### Computed maximum gap near the Fermi level and outward shift of the neighbours for selected point defects in crystals that contain bismuth

In the table, 17 point defects in crystals that contain bismuth appear with their maximum gap near the Fermi level and outward shift of the neighbours. Each value was calculated with r2SCAN+D3(BJ) in VASP 6.6.1.

```json
[
  {"crystal": "BiBrO", "crystal structure": "P4/nmm", "defect": "Bi vacancy, cell of 23 atoms", "max. gap near the Fermi level (eV)": 2.768, "mean outward shift of neighbours (Å)": 0.24},
  {"crystal": "BiSCl", "crystal structure": "Pnma", "defect": "Cl-on-S antisite, cell of 24 atoms", "max. gap near the Fermi level (eV)": 2.099, "mean outward shift of neighbours (Å)": 0.17},
  {"crystal": "BiSBr", "crystal structure": "Pnma", "defect": "S vacancy, cell of 23 atoms", "max. gap near the Fermi level (eV)": 1.819, "mean outward shift of neighbours (Å)": -0.18},
  {"crystal": "Bi2SeO5", "crystal structure": "Aem2", "defect": "Se vacancy, cell of 31 atoms", "max. gap near the Fermi level (eV)": 1.645, "mean outward shift of neighbours (Å)": 0.52},
  {"crystal": "BiSeI", "crystal structure": "Pnma", "defect": "I vacancy, cell of 23 atoms", "max. gap near the Fermi level (eV)": 1.272, "mean outward shift of neighbours (Å)": -0.12},
  {"crystal": "Bi4Te3S3", "crystal structure": "R3m", "defect": "S-on-Te antisite (site 2 of 3), cell of 30 atoms", "max. gap near the Fermi level (eV)": 0.672, "mean outward shift of neighbours (Å)": -0.08},
  {"crystal": "BiSI", "crystal structure": "Pnma", "defect": "Bi vacancy, cell of 23 atoms", "max. gap near the Fermi level (eV)": 0.645, "mean outward shift of neighbours (Å)": -1.00},
  {"crystal": "Bi2Sb2Te5Se", "crystal structure": "Pm", "defect": "Bi-on-Sb antisite (next to 1 Se and 5 Te), cell of 30 atoms", "max. gap near the Fermi level (eV)": 0.570, "mean outward shift of neighbours (Å)": 0.05},
  {"crystal": "NaBiAsBr", "crystal structure": "R3m", "defect": "Br vacancy, cell of 27 atoms", "max. gap near the Fermi level (eV)": 0.519, "mean outward shift of neighbours (Å)": 0.13},
  {"crystal": "BiI", "crystal structure": "C2/m", "defect": "I vacancy (site 2 of 2), cell of 23 atoms", "max. gap near the Fermi level (eV)": 0.516, "mean outward shift of neighbours (Å)": -0.28},
  {"crystal": "PbBi4Te7", "crystal structure": "P-3m1", "defect": "Te-on-Bi antisite (site 2 of 2), cell of 36 atoms", "max. gap near the Fermi level (eV)": 0.515, "mean outward shift of neighbours (Å)": -0.05},
  {"crystal": "Bi2Sb2Te3S3", "crystal structure": "R3m", "defect": "Te-on-S antisite (site 3 of 3), cell of 30 atoms", "max. gap near the Fermi level (eV)": 0.480, "mean outward shift of neighbours (Å)": 0.11},
  {"crystal": "BiSb3Te6", "crystal structure": "R3m", "defect": "Sb vacancy (site 2 of 3), cell of 29 atoms", "max. gap near the Fermi level (eV)": 0.409, "mean outward shift of neighbours (Å)": -0.01},
  {"crystal": "BiSb3Te3Se3", "crystal structure": "R3m", "defect": "Se vacancy (next to 6 Sb), cell of 29 atoms", "max. gap near the Fermi level (eV)": 0.394, "mean outward shift of neighbours (Å)": -0.13},
  {"crystal": "Bi3SbTe4Se2", "crystal structure": "R3m", "defect": "Se vacancy (site 2 of 2), cell of 29 atoms", "max. gap near the Fermi level (eV)": 0.310, "mean outward shift of neighbours (Å)": -0.13},
  {"crystal": "BiSb3Se6", "crystal structure": "R3m", "defect": "Bi-on-Sb antisite (site 3 of 3), cell of 30 atoms", "max. gap near the Fermi level (eV)": 0.269, "mean outward shift of neighbours (Å)": 0.05},
  {"crystal": "Bi3SbTe4S2", "crystal structure": "R3m", "defect": "Te-on-Bi antisite (site 1 of 3), cell of 30 atoms", "max. gap near the Fermi level (eV)": 0.235, "mean outward shift of neighbours (Å)": -0.05}
]
```

In this set, the outward shift of the neighbours ranged from -1.00 Å for the Bi vacancy in BiSI to 0.52 Å for the Se vacancy in Bi2SeO5. We found no clear connection between maximum gap near the Fermi level and outward shift of the neighbours among these crystals. For the 3 entries that contain iodine, the mean outward shift of the neighbours came to -0.47 Å, whereas the other entries gave 0.05 Å.